## Crystals that contain antimony compared by elastic constant C33, Poisson's ratio, elastic constant C44 and bulk modulus

Below are 10 crystals that contain antimony. For each, elastic constant C33, Poisson's ratio, elastic constant C44 and bulk modulus were computed with LDA in CP2K 2026.2.

```
crystal            C33 (GPa)  Poisson's ratio  C44 (GPa)  bulk modulus (GPa)
In3SbP2 (P3m1)        112.33            0.301       24.4                59.6
Al4Sb3As (R3m)        118.55            0.260       30.2                59.6
In2SbAs (P-4m2)        74.36            0.296       32.0                52.2
Al3GaSbAs3 (R3m)      138.20            0.255       34.6                67.9
Sb2S3 (R-3m)           55.93            0.231       36.3                48.9
AlIn2Sb2P (I-4m2)      83.00            0.281       37.0                56.4
Sb2Te2Se (R3m)         61.12            0.245       40.8                46.8
Ge2Sb2Se5 (P-3m1)      67.68            0.220       42.1                52.0
SbAsTeSe2 (R3m)        63.68            0.241       43.5                51.5
B3SbAsP (P3m1)        337.96            0.154      110.7               136.0
```

Crystals with a higher elastic constant C33 tend to have a higher bulk modulus. Sb2Te2Se breaks the tendency. With 61.12 GPa, its elastic constant C33 is higher than the 55.93 GPa of Sb2S3. Its bulk modulus of 46.8 GPa is lower than the 48.9 GPa of Sb2S3. The bulk modulus of B3SbAsP is the highest here, at 136.0 GPa. That of Sb2Te2Se is the lowest, at 46.8 GPa.